Calculated values of mean nearest-neighbour distance and band gap for 10 crystals that contain zinc follow. Method: PBEsol, program: Quantum ESPRESSO.

| crystal | structure | mean nearest-neighbour distance (Å) | band gap (eV) |
|---|---|---|---|
| ZnCd2Pt | P4/mmm | 2.8179 | 0.000 |
| Zn2Pb | P6_3/mmc | 2.8549 | 0.000 |
| Zn2C | antifluorite | 2.2205 | 0.000 |
| Mn3ZnN | Pm-3m | 2.0178 | 0.000 |
| ZnSnAs2 | P-4m2 | 2.4910 | 0.000 |
| MgZn8CdSe10 | Pm | 2.4488 | 1.137 |
| MgZnSiGeP4 | I-4 | 2.3114 | 1.214 |
| MgZn3Te4 | Amm2 | 2.6477 | 1.243 |
| Zn4Se3S | P-4m2 | 2.3970 | 1.387 |
| Zn2CdS3 | I-4m2 | 2.3583 | 1.547 |

3 entries contain magnesium. Their band gap averages 1.198 eV, compared with 0.419 eV for the others. In this set, mean nearest-neighbour distance shows no clear dependence on band gap.